**Crystals of space group Cmcm that contain nitrogen: Poisson's ratio and shear modulus**

Listed below are the Poisson's ratio and shear modulus of 13 crystals of space group Cmcm that contain nitrogen, as calculated with PET-OMat-S in UPET.

```
crystal   Poisson's ratio  shear modulus (GPa)
Ti3CN2             0.2105                  181
Hf3CN2             0.2333                  162
ZrTi2N3            0.2717                  135
YSc3InN5           0.2271                  117
HfTi2AlN           0.2231                   95
Nb3GeN             0.3144                   85
Ta3GeN             0.3402                   79
ScHf3N             0.2541                   65
Fe3GeN             0.2954                   62
ScZrHf2N           0.2602                   62
ScZr3N             0.2749                   52
Zr3VN              0.3152                   51
Zr3BiN             0.3253                   43
```

Crystals with a higher shear modulus mostly have a lower Poisson's ratio, though not every pair follows this. One exception is Ta3GeN: its shear modulus is higher than that of ScZr3N (79 GPa against 52 GPa), yet its Poisson's ratio is higher, at 0.3402 against 0.2749.